Listed below are 9 crystals of space group P3m1 that contain nitrogen together with their minimum direct gaps, as obtained from calculations with WC in GPAW 26.7.0. Structural relaxation had been performed separately, with PBEsol, before the values reported here were computed. Unlike the other columns, the mean atomic mass is derived from the formula alone and not from the calculations.

| crystal | minimum direct gap (eV) | mean atomic mass (u) |
|---|---|---|
| AlBN2 | 5.029 | 16 |
| B2PN | 1.002 | 17 |
| ScAlN2 | 3.181 | 25 |
| GaAlN2 | 2.868 | 31 |
| Ga3AlN4 | 2.392 | 37 |
| InAlN2 | 0.624 | 42 |
| AlGa3In2N6 | 0.675 | 46 |
| AlIn3N4 | 0.260 | 53 |
| YGaIn2N4 | 0.417 | 56 |

Of all crystals listed, AlBN2 shows the largest minimum direct gap (5.029 eV). At the other end of the range stands AlIn3N4, with 0.260 eV. Ordering the crystals by minimum direct gap shows that the mean atomic mass mostly runs the other way. Those with a larger minimum direct gap usually have a lower mean atomic mass. The trend does not hold for all pairs. The minimum direct gap of GaAlN2 is larger than that of B2PN (2.868 eV against 1.002 eV), but its mean atomic mass is higher (31 u against 17 u). Averaged over the 4 crystals that contain indium, the minimum direct gap is 0.494 eV. The average for the other crystals is 2.894 eV.